The table lists the refractive index, static permittivity and elastic constant C12 of 9 crystals of space group R-3m that contain oxygen. All values were calculated with PBEsol in VASP 6.6.1.

```
crystal,long-wavelength refractive index,static relative permittivity,C12 (GPa)
SrHgO2,2.0,7.3,34
CaHgO2,2.1,7.8,39
MgHgO2,2.3,8.8,50
AlCuO2,2.4,9.5,77
Cs2O,2.2,11.7,7
BaZnC2O6,1.8,11.8,84
LaAgO2,2.2,11.8,66
RbYO2,1.9,15.3,54
MgZnO2,2.0,16.2,110
```

Crystals with a higher elastic constant C12 tend to have a higher static permittivity. The trend is not strict. Compare CaHgO2 with Cs2O. The elastic constant C12 is 39 GPa for CaHgO2 and 7 GPa for Cs2O. The static permittivity, however, is 7.8 for CaHgO2 and 11.7 for Cs2O, so that of CaHgO2 is lower. Consider MgHgO2 50 GPa, CaHgO2 39 GPa, SrHgO2 34 GPa. Here one element is replaced by the next one down its group, and the elastic constant C12 decreases every time. Of all crystals listed, MgZnO2 has the highest elastic constant C12 (110 GPa). Cs2O has the lowest elastic constant C12 (7 GPa).